Values for Young's modulus, minimum optical phonon frequency, heat capacity at 300 K and Debye temperature of 8 crystals that contain titanium come from PET-OMAD-S calculations run in UPET.

```
crystal,structure,Young's modulus (GPa),min. optical phonon at Γ (cm⁻¹),isobaric heat capacity at 300 K (J/(K·mol of atoms)),elastic Debye temperature (K)
TiTa3C4,P4/mmm,422.12,102.8,18.2,552.0
TiTa2C3,Immm,414.70,133.2,18.2,567.5
TiTaMo2,Heusler,97.19,156.0,23.8,237.4
TiSi,Cmcm,217.02,190.8,21.3,606.1
TiNiSb,half-Heusler,120.64,210.1,24.0,319.4
TiBeSi,P6_3/mmc,199.39,245.8,19.1,656.2
TiB,Pnma,378.98,253.5,18.0,885.4
TiNiSi,half-Heusler,238.99,302.6,21.8,582.7
```

Where the heat capacity at 300 K is higher, the Young's modulus is mostly lower. One exception is TiNiSi. Its heat capacity at 300 K is higher than that of TiBeSi (21.8 J/(K·mol of atoms) vs 19.1 J/(K·mol of atoms)), but its Young's modulus is higher (238.99 GPa vs 199.39 GPa). At 422.12 GPa, the Young's modulus of TiTa3C4 is the highest here. The Young's modulus of TiTaMo2, 97.19 GPa, is the lowest.